Here are 12 films that contain hydrogen, each with its surface energy, electron affinity and band gap as calculated by r2SCAN. The calculations were run in VASP.

| crystal | crystal structure | film | surface energy (J/m²) | electron affinity (eV) | band gap (eV) |
|---|---|---|---|---|---|
| H4NF(10-10) | P6_3mc | 3.8 Å | 0.184 | 0.49 | 6.48 |
| AgHF2(11-20) | R-3m | 3.7 Å | 0.233 | 3.65 | 2.95 |
| Li2HCl(11-20) | R-3m | 11.6 Å | 0.315 | 1.40 | 4.25 |
| Na2PtH6(110) | Fm-3m | 7.7 Å | 0.317 | 2.31 | 4.17 |
| PbHBrO(100) | Pnma | 10.9 Å | 0.360 | 3.54 | 3.27 |
| NaLiSiH6(110) | F-43m | 7.5 Å | 0.415 | 2.56 | 2.26 |
| SrHBr(100) | P4/nmm | 12.5 Å | 0.505 | 1.12 | 4.33 |
| SrH2(001) | Pnma | 7.2 Å | 0.597 | 1.11 | 3.58 |
| CaH2(010) | Pnma | 7.1 Å | 0.715 | 1.09 | 3.69 |
| Li4PH(001) | I4_1/a | 6.0 Å | 0.727 | 1.52 | 1.97 |
| CaGaGeH(11-20) | P3m1 | 4.2 Å | 0.844 | 3.44 | 0.70 |
| SrGaSiH(11-20) | P3m1 | 8.3 Å | 0.896 | 3.31 | 0.72 |

Of all the crystals in the table, AgHF2(11-20) has the largest electron affinity, at 3.65 eV, and H4NF(10-10) has the smallest, at 0.49 eV. As a rule of thumb, the electron affinity runs against the band gap here. A crystal whose band gap is larger mostly has an electron affinity that is smaller. One exception is AgHF2(11-20). Its band gap of 2.95 eV is larger than the 0.72 eV of SrGaSiH(11-20), but its electron affinity, at 3.65 eV, is larger than that of SrGaSiH(11-20), at 3.31 eV.